Computed density, lattice parameter c and mean nearest-neighbour distance for crystals of space group P6_222 that contain silicon

What follows is a table of 7 crystals of space group P6_222 that contain silicon with their density, lattice parameter c and mean nearest-neighbour distance, each value calculated with LDA in VASP.

| crystal | density (g/cm³) | c (Å) | mean nearest-neighbour distance (Å) |
|---|---|---|---|
| WSi2 | 10.1 | 6.5836 | 2.55 |
| MoSi2 | 6.4 | 6.5454 | 2.54 |
| NbSi2 | 5.8 | 6.5424 | 2.56 |
| TaSi2 | 9.3 | 6.5282 | 2.56 |
| CrSi2 | 5.2 | 6.2918 | 2.44 |
| VSi2 | 4.8 | 6.2851 | 2.46 |
| SiO2 | 2.4 | 5.5445 | 1.61 |

- WSi2 comes out with the largest lattice parameter c in the table (6.5836 Å), and SiO2 with the smallest lattice parameter c (5.5445 Å).
- The lattice parameter c follows the density fairly well, in the sense that crystals whose density is higher mostly have a larger lattice parameter c too.
- Not every pair fits, though. TaSi2 has a density of 9.3 g/cm³ and MoSi2 one of 6.4 g/cm³, so TaSi2 is the one with the higher density, and still its lattice parameter c of 6.5282 Å is smaller than the 6.5454 Å of MoSi2.
- With each step down the group for the one element that changes, the lattice parameter c increases, as the series CrSi2 6.2918 Å, MoSi2 6.5454 Å, WSi2 6.5836 Å shows.